Minimum optical phonon frequency, density of states near the Fermi level and volume per atom across crystals of space group C2/m

This entry collects minimum optical phonon frequency, density of states near the Fermi level and volume per atom of 12 crystals of space group C2/m. We calculated everything with PBEsol, using the unnamed code.

```
crystal     min. optical phonon at Γ (cm⁻¹)  DOS within 0.2 eV of the Fermi level (states/eV per atom)  volume per atom (Å³)
W2MoSi6                                 129                                                      0.085                13.329
Co2NiCuSn4                               90                                                      0.618                16.922
TaW6                                    121                                                      0.393                15.913
InSn                                     28                                                      0.472                26.096
Nb2Mo3                                  151                                                      0.539                16.085
Al5Ag                                    94                                                      0.382                16.317
Fe4Ni3                                  -68                                                      1.076                11.043
SiGeSn                                   53                                                      0.034                25.268
Pd5Si3Ge2                                57                                                      0.340                15.424
Ag2Mo3                                   64                                                      0.615                15.673
IrGe                                    -69                                                      0.354                15.856
Zr3Hf2N5                                119                                                      0.324                11.641
```

The volume per atom runs from 11.043 Å³ for Fe4Ni3 up to 26.096 Å³ for InSn. Sorting by volume per atom leaves the minimum optical phonon frequency column without any clear trend. Reading the phonon frequencies: a negative entry marks an imaginary mode, and that tells us the structure is not stable in this form.